Results for crystals with the rock-salt structure: Fermi velocity and lattice parameter a

The Fermi velocity and lattice parameter a in this table rest on calculations with MS2 in GPAW and cover 7 crystals with the rock-salt structure.

```
crystal	mean Fermi velocity (×10⁵ m/s)	a (Å)
PdTe	9.91	5.497
ScSb	7.21	5.842
AuCl	3.25	5.537
CeS	1.49	5.646
GeAs	14.93	5.332
VN	4.38	4.112
CdO	2.23	4.696
```

No clear pattern connects the Fermi velocities in this table with the lattice parameters a.